The band gap and ionisation energy shown here for 11 films that contain germanium were obtained by calculation, with r2SCAN+rVV10 as the method and VASP 6.6.1 as the program. For the structures themselves we relied on a previous relaxation with r2SCAN.

```
crystal          crystal structure              film  band gap (eV)  ionisation energy (eV)
TiGeO4(001)                 P2_1/c             9.8 Å          2.403                     7.1
Sc2HfGeO7(010)                  Cm             8.8 Å          4.449                     7.0
MgGeP2(010)                 Pna2_1            16.3 Å          1.625                     5.7
GeSnSeS(11-20)                 R3m             6.0 Å          0.928                     5.1
GeSnTeSe(11-20)                R3m             8.4 Å          0.931                     5.0
SiGe(110)              zinc blende   9.8 Å, H-capped          1.288                     4.7
SiGe2(100)                    Imma   7.9 Å, H-capped          1.423                     4.6
SiGeSn(11-20)                 P3m1   8.3 Å, H-capped          1.281                     4.6
Ge3Sn(11-20)                   R3m   8.3 Å, H-capped          1.021                     4.6
SiGe3(100)                    C2/m  19.5 Å, H-capped          0.913                     4.5
Ge2Sn(100)                    C2/m  18.9 Å, H-capped          0.212                     4.3
```

The ionisation energy spans from 4.3 eV for Ge2Sn(100) up to 7.1 eV for TiGeO4(001). On the whole, crystals with a higher ionisation energy also have a larger band gap, though the pattern is not without exceptions. The tendency does not always hold. For GeSnSeS(11-20) the ionisation energy is 5.1 eV, for SiGe2(100) it is 4.6 eV. The band gap of GeSnSeS(11-20) is 0.928 eV, which is smaller than the 1.423 eV of SiGe2(100). Likewise, when we compare GeSnTeSe(11-20) with SiGeSn(11-20), GeSnTeSe(11-20) has the higher ionisation energy of the two, at 5.0 eV versus 4.6 eV, whereas its band gap, 0.931 eV, is smaller than that of SiGeSn(11-20), which is 1.281 eV. Among the crystals, 4 contain silicon. Their mean ionisation energy is 4.6 eV, whereas that of the others is 5.5 eV.